The table below lists the band gap, mean nearest-neighbour distance and density of 9 crystals that contain arsenic, as calculated with MS2 in GPAW. No calculation is needed for the mean atomic mass, since it follows from the formula alone.

| crystal | structure | band gap (eV) | mean nearest-neighbour distance (Å) | density (g/cm³) | mean atomic mass (u) |
|---|---|---|---|---|---|
| BaAgAs | P-6m2 | 0.00 | 2.920 | 6.4 | 106.7 |
| BaCd2As2 | P-3m1 | 0.47 | 2.850 | 6.3 | 102.4 |
| BaCuAs | P-6m2 | 0.00 | 2.783 | 6.2 | 91.9 |
| CdAs2 | I4_122 | 0.57 | 2.525 | 5.9 | 87.4 |
| Ga4SbAs3 | P-43m | 0.38 | 2.497 | 5.3 | 78.2 |
| AlGa5As6 | P31m | 1.00 | 2.458 | 5.0 | 68.8 |
| Al3InAs4 | P-43m | 1.81 | 2.486 | 4.3 | 61.9 |
| LiMgAs | half-Heusler | 1.65 | 2.666 | 3.0 | 35.4 |
| BAsO4 | I-4 | 4.99 | 1.511 | 3.6 | 25.0 |

In general, a larger mean nearest-neighbour distance goes along with a higher mean atomic mass in these crystals, with some exceptions. Not every pair fits the tendency. The mean nearest-neighbour distance of LiMgAs (2.666 Å) is larger than that of Ga4SbAs3 (2.497 Å), but the mean atomic mass of LiMgAs, 35.4 u, is lower than the 78.2 u found for Ga4SbAs3. Looking at the mean nearest-neighbour distance column, BaAgAs stands at the top with 2.920 Å, whereas BAsO4, at 1.511 Å, has the smallest mean nearest-neighbour distance of the table.